The table below lists the volume per atom and minimum direct gap of 11 crystals with the cubic perovskite structure that contain oxygen. All values were calculated with MS2 in VASP 6.6.1.

```
crystal  volume per atom (Å³)  minimum direct gap (eV)
SrGeO3                   11.2                     0.99
PbTiO3                   12.1                     1.87
BaTiO3                   12.7                     2.27
HfPbO3                   13.8                     2.48
SrTiO3                   12.0                     2.61
SnPbO3                   13.4                     3.07
CaSnO3                   13.0                     3.17
NaTaO3                   12.3                     3.23
BaZrO3                   14.8                     3.74
LaAlO3                   10.7                     3.83
YAlO3                     9.9                     3.84
```

The values in the table do not show any clear tendency linking the minimum direct gap with the volume per atom. The two ends of the volume per atom column are BaZrO3, whose value of 14.8 Å³ is the largest, and YAlO3, whose value of 9.9 Å³ is the smallest.